# Computed effective hole mass, band gap and effective electron mass of selected crystals with the spinel structure

The table below gives the effective hole mass, band gap and effective electron mass of 6 crystals with the spinel structure, calculated with r2SCAN in GPAW.

| crystal | hole mass (mₑ) | band gap (eV) | electron mass (mₑ) |
|---|---|---|---|
| Y2CdSe4 | 0.4 | 1.079 | 0.2 |
| MgSc2Se4 | 0.5 | 1.540 | 0.5 |
| MgAl2Se4 | 0.6 | 2.190 | 0.4 |
| Ga2CdS4 | 0.7 | 1.919 | 0.3 |
| CaY2Se4 | 0.8 | 2.577 | 0.5 |
| MgAl2O4 | 2.6 | 6.147 | 0.4 |

The largest effective hole mass in the table belongs to MgAl2O4, at 2.6 mₑ, and the smallest to Y2CdSe4, at 0.4 mₑ. In most cases, a crystal whose band gap is larger also has a larger effective hole mass. The trend does not hold for MgAl2Se4 and Ga2CdS4. Although MgAl2Se4 has a larger band gap (2.190 eV versus 1.919 eV), its effective hole mass is smaller, at 0.6 mₑ compared with 0.7 mₑ.